I've put the formation energy, maximum atomic spin moment and mean nearest-neighbour distance of 15 crystals of space group Cmmm into the table below. The figures come from PBEsol calculations run in VASP. The mean atomic masses come straight from the chemical formulae rather than from the calculations.

\begin{tabular}{lrrrr}
\hline
crystal & formation energy (eV/atom) & max. spin moment of an atom (μB) & mean atomic mass (u) & mean nearest-neighbour distance (Å) \\
\hline
NbV2IrO8 & -2.1744 & 0.58 & 43 & 1.92 \\
CrPbO4 & -1.3395 & 1.99 & 54 & 1.95 \\
HfTi2TaO8 & -3.1649 & 0.37 & 49 & 1.99 \\
AlGaFe4B4 & -0.3877 & 1.25 & 36 & 1.99 \\
Cr4CN3 & -0.3588 & 1.81 & 33 & 2.00 \\
Hf2TiNbO8 & -3.2299 & 0.44 & 52 & 2.01 \\
HfMoO4 & -2.6758 & 1.69 & 56 & 2.03 \\
TaFeTe2O2 & -1.0444 & 2.77 & 87 & 2.24 \\
MnFe14Co & 0.0153 & 2.29 & 56 & 2.41 \\
Fe2CoSn3 & -0.0843 & 1.49 & 88 & 2.57 \\
Fe2CoPt & -0.0440 & 2.62 & 91 & 2.58 \\
Mn3Zn4Ag & 0.0912 & 3.01 & 67 & 2.60 \\
MnPd5 & -0.1373 & 3.82 & 98 & 2.71 \\
CrFeI4 & -0.3150 & 3.41 & 103 & 2.74 \\
SrEu & 0.0364 & 6.72 & 120 & 3.86 \\
\hline
\end{tabular}

SrEu has the largest maximum atomic spin moment in the table, at 6.72 μB, and HfTi2TaO8 the smallest, at 0.37 μB. If you compare two crystals, the one with the larger mean nearest-neighbour distance usually has the larger maximum atomic spin moment as well. Hf2TiNbO8 goes against this: its mean nearest-neighbour distance is larger than that of CrPbO4 (2.01 Å against 1.95 Å), yet its maximum atomic spin moment is smaller (0.44 μB against 1.99 μB). The 3 crystals that contain hafnium have a mean maximum atomic spin moment of 0.83 μB, compared with 2.65 μB for the rest.